Below are 7 crystals that contain titanium. For each one the table gives the electron–phonon coupling constant, density of states near the Fermi level and basal-plane phonon-limited resistivity at 300 K, as calculated with r2SCAN in the unnamed code.

| crystal | structure | electron–phonon coupling λ | DOS within 0.2 eV of the Fermi level (states/eV per atom) | basal-plane phonon-limited resistivity at 300 K (μΩ cm) |
|---|---|---|---|---|
| TiIrSi | P-62m | 0.7 | 0.6 | 230 |
| ZrTiN2 | R3m | 0.6 | 0.4 | 32 |
| Ti5Ir3 | P4/mmm | 0.6 | 0.6 | 36 |
| ZrTiCN | R3m | 0.5 | 0.3 | 16 |
| Ti2Al | P6_3/mmc | 0.5 | 1.0 | 69 |
| Ti2SiN | P6_3/mmc | 0.3 | 0.3 | 9 |
| TiAl2Ni | P4/mmm | 0.2 | 0.5 | 13 |

- In most cases, the crystals with a higher basal-plane phonon-limited resistivity at 300 K also show a higher density of states near the Fermi level.
- Exceptions exist. For TiIrSi, the basal-plane phonon-limited resistivity at 300 K is 230 μΩ cm and the density of states near the Fermi level 0.6 states/eV per atom, for Ti2Al they are 69 μΩ cm and 1.0 states/eV per atom, so the basal-plane phonon-limited resistivity at 300 K of TiIrSi is higher while its density of states near the Fermi level is lower.
- The 3 crystals that contain nitrogen have a mean density of states near the Fermi level of 0.3 states/eV per atom. The rest average 0.7 states/eV per atom.